For 7 crystals of space group P-4m2 that contain selenium I calculated the formation energy and lattice parameter a with TM, using VASP 6.6.1. The results are in the table below. Mean atomic masses are not from the calculations but from the formulas.

| crystal | mean atomic mass (u) | formation energy (eV/atom) | a (Å) |
|---|---|---|---|
| Ga3CuAs2Se2 | 72.6 | -0.341 | 3.961 |
| Ga3AuAs2Se2 | 89.2 | -0.239 | 3.990 |
| Zn3CdSe4 | 78.1 | -0.578 | 4.044 |
| ZnHgSe2 | 106.0 | -0.349 | 4.123 |
| MgHgSe2 | 95.7 | -0.674 | 4.290 |
| HgCdSe2 | 117.7 | -0.315 | 4.344 |
| HgPbSe2 | 141.4 | -0.159 | 4.470 |

I see a general tendency for a larger lattice parameter a to go with a higher mean atomic mass. One exception is Zn3CdSe4: its lattice parameter a is larger than that of Ga3AuAs2Se2 (4.044 Å against 3.990 Å), yet its mean atomic mass is lower (78.1 u against 89.2 u). Lattice parameter a ranges from 3.961 Å for Ga3CuAs2Se2 up to 4.470 Å for HgPbSe2. For the crystals that contain mercury, 4 in all, the lattice parameter a averages 4.307 Å. For the remaining ones it averages 3.998 Å.